### Calculated values of minimum direct gaps: crystals of two elements

Listed here are 12 crystals of two elements together with their minimum direct gaps, as calculated in Quantum ESPRESSO 7.5 at the r2SCAN level. Structural relaxation was carried out separately, with PBEsol, before these values were calculated. Unlike the other columns, the mean atomic mass is fixed by the formula and was not calculated.

| crystal | minimum direct gap (eV) | mean atomic mass (u) |
|---|---|---|
| LiH (rock salt) | 3.637 | 4 |
| Be2C (antifluorite) | 4.571 | 10 |
| SiO2 (P3_121) | 6.576 | 20 |
| KN3 (P4/mmm) | 3.994 | 20 |
| KO (P-62m) | 2.685 | 28 |
| KCl (rock salt) | 5.818 | 37 |
| ZnO (zinc blende) | 1.158 | 41 |
| CuCl (zinc blende) | 1.133 | 49 |
| CuBr (zinc blende) | 1.058 | 72 |
| CdS (NiAs type) | 1.156 | 72 |
| CuI (zinc blende) | 1.777 | 95 |
| CsAu (CsCl type) | 1.792 | 165 |

There is a broad tendency for the minimum direct gap to fall as the mean atomic mass rises, with some exceptions. The tendency does not hold for CsAu and CuCl. Although CsAu has a higher mean atomic mass (165 u, against 49 u for CuCl), its minimum direct gap of 1.792 eV is larger than the 1.133 eV of CuCl. SiO2 has the largest minimum direct gap in the table, at 6.576 eV, while CuBr has the smallest, at 1.058 eV.